Here we collect 19 films that contain silicon and list their electron affinity and minimum direct gap. All values were calculated with LDA, using GPAW. The structures used here had already been relaxed with another method, PBEsol.

```
crystal	crystal structure	film	electron affinity (eV)	minimum direct gap (eV)
Si3SnC4(11-20)	P3m1	6.4 Å	4.68	0.9
Mg5Si5Bi2As8(11-20)	–	10 Å, Bi at the surface	4.40	0.3
Si3GeSn2(100)	I-4m2	4.1 Å, H-capped	3.50	1.4
MgSiAs2(11-20)	–	10 Å, As at the surface	4.51	0.4
Si2GeN4(010)	P2_1/m	4.5 Å	5.40	0.7
ZnSiO3(100)	C2/m	11.8 Å	5.36	1.4
TiSiC2(11-20)	P3m1	8.1 Å	3.67	1.0
Si5Ge(010)	Imm2	5.8 Å, H-capped	3.46	1.4
SiGeN2O(010)	Cc	11.3 Å	4.24	2.5
ZrSiSeO3(110)	–	9 Å, Se at the surface	4.41	1.6
ZrSiO4(110)	–	9 Å, O at the surface	3.91	4.3
Si3Ge(11-20)	R3m	7.8 Å, H-capped	3.68	1.1
SnSiO4(100)	Pmn2_1	5.9 Å	6.35	1.3
SiGeO4(110)	I4_1md	6.5 Å	5.85	2.9
SiGePbC(11-20)	R3m	3.8 Å	4.14	0.8
SiGe(110)	zinc blende	3.9 Å, H-capped	2.82	2.2
SiC(10-10)	P6_3mc	10.7 Å, H-capped	2.64	2.5
SiO2(100)	rutile	18.9 Å	4.16	4.6
Si3N4(0001)	P6_3/m	5.8 Å	4.13	2.3
```

Of all the crystals listed, SiO2(100) has the largest minimum direct gap (4.6 eV) and Mg5Si5Bi2As8(11-20) the smallest (0.3 eV). If you look for a link between minimum direct gap and electron affinity in these data, you will not find a clear one. The mean minimum direct gap is 2.7 eV for the 7 crystals that contain oxygen and 1.2 eV for all the others.